Here are 10 single layers. For each I give the electron affinity, energy above the bulk, band gap and ionisation energy as I calculated them at the rev-vdW-DF2 level with VASP 6.6.1.

| crystal | electron affinity (eV) | energy above the bulk (J/m²) | band gap (eV) | ionisation energy (eV) |
|---|---|---|---|---|
| SnSe2 | 5.46 | 0.30 | 0.7 | 6.2 |
| La2GeI2 | 4.62 | 0.21 | 0.4 | 5.0 |
| MoSnO5 | 5.99 | 0.39 | 2.5 | 8.5 |
| B3P2N | 3.63 | 0.38 | 0.9 | 4.6 |
| B2AsN | 4.17 | 0.09 | 1.2 | 5.3 |
| CdCl2 | 4.29 | 0.19 | 3.8 | 8.1 |
| CdPSe3 | 4.50 | 0.29 | 1.3 | 5.8 |
| PdPtS4 | 5.40 | 0.42 | 1.1 | 6.5 |
| NiPbI4 | 5.32 | 0.23 | 0.6 | 5.9 |
| AgPb4ClO4 | 2.95 | 0.46 | 2.7 | 5.6 |

The spread in ionisation energy is set by MoSnO5, at 8.5 eV, and B3P2N, at 4.6 eV. As far as I can see, ionisation energy and electron affinity tend to rise together here. An exception I noticed is CdCl2: its ionisation energy of 8.1 eV is above the 5.9 eV of NiPbI4, but its electron affinity, 4.29 eV, is smaller than the 5.32 eV I get for NiPbI4. AgPb4ClO4 and La2GeI2 likewise do not fit. Although the ionisation energy of AgPb4ClO4 is higher (5.6 eV versus 5.0 eV), AgPb4ClO4 has an electron affinity of 2.95 eV, which is smaller than the 4.62 eV I got for La2GeI2.